### Oxygen vacancies: outward shift of the neighbours and maximum gap near the Fermi level

Here 11 oxygen vacancies appear with their outward shift of the neighbours and maximum gap near the Fermi level, each computed with r2SCAN using the unnamed plane-wave code.

```json
[
  {"crystal": "KClO3", "crystal structure": "R3m", "defect": "O vacancy, cell of 44 atoms", "mean outward shift of neighbours (Å)": -0.16, "max. gap near the Fermi level (eV)": 3.9},
  {"crystal": "Si2GeSnO8", "crystal structure": "Imm2", "defect": "O vacancy (site 3 of 4), cell of 35 atoms", "mean outward shift of neighbours (Å)": 0.08, "max. gap near the Fermi level (eV)": 2.7},
  {"crystal": "LuAl2GaO6", "crystal structure": "R3", "defect": "O vacancy (site 1 of 2), cell of 39 atoms", "mean outward shift of neighbours (Å)": -0.09, "max. gap near the Fermi level (eV)": 3.7},
  {"crystal": "MgZnO2", "crystal structure": "C2/m", "defect": "O vacancy (next to 4 Mg and 2 Zn), cell of 23 atoms", "mean outward shift of neighbours (Å)": -0.04, "max. gap near the Fermi level (eV)": 1.8},
  {"crystal": "BaY2O4", "crystal structure": "spinel", "defect": "O vacancy, cell of 27 atoms", "mean outward shift of neighbours (Å)": 0.09, "max. gap near the Fermi level (eV)": 2.8},
  {"crystal": "InGaZnO4", "crystal structure": "Imma", "defect": "O vacancy (next to 2 Ga, 1 In and 1 Zn), cell of 27 atoms", "mean outward shift of neighbours (Å)": -0.07, "max. gap near the Fermi level (eV)": 1.8},
  {"crystal": "MgO", "crystal structure": "rock salt", "defect": "O vacancy, cell of 53 atoms", "mean outward shift of neighbours (Å)": 0.01, "max. gap near the Fermi level (eV)": 3.2},
  {"crystal": "LiCr3O8", "crystal structure": "Pnnm", "defect": "O vacancy (site 1 of 3), cell of 47 atoms", "mean outward shift of neighbours (Å)": 0.18, "max. gap near the Fermi level (eV)": 0.7},
  {"crystal": "SiGe3O8", "crystal structure": "C2", "defect": "O vacancy (site 3 of 4), cell of 23 atoms", "mean outward shift of neighbours (Å)": -0.29, "max. gap near the Fermi level (eV)": 4.6},
  {"crystal": "LaGaSe2O", "crystal structure": "Pca2_1", "defect": "O vacancy, cell of 39 atoms", "mean outward shift of neighbours (Å)": 0.20, "max. gap near the Fermi level (eV)": 0.9},
  {"crystal": "Ba3MgTaNbO9", "crystal structure": "P3m1", "defect": "O vacancy (next to 1 Mg and 1 Ta), cell of 29 atoms", "mean outward shift of neighbours (Å)": 0.08, "max. gap near the Fermi level (eV)": 2.6}
]
```

The outward shift of the neighbours ranges from -0.29 Å for the O vacancy in SiGe3O8 to 0.20 Å for the O vacancy in LaGaSe2O. Crystals with a larger maximum gap near the Fermi level mostly have a smaller outward shift of the neighbours. Compare the O vacancy in BaY2O4 with the O vacancy in MgZnO2: the O vacancy in BaY2O4 has the larger maximum gap near the Fermi level (2.8 eV versus 1.8 eV) but the larger outward shift of the neighbours (0.09 Å versus -0.04 Å).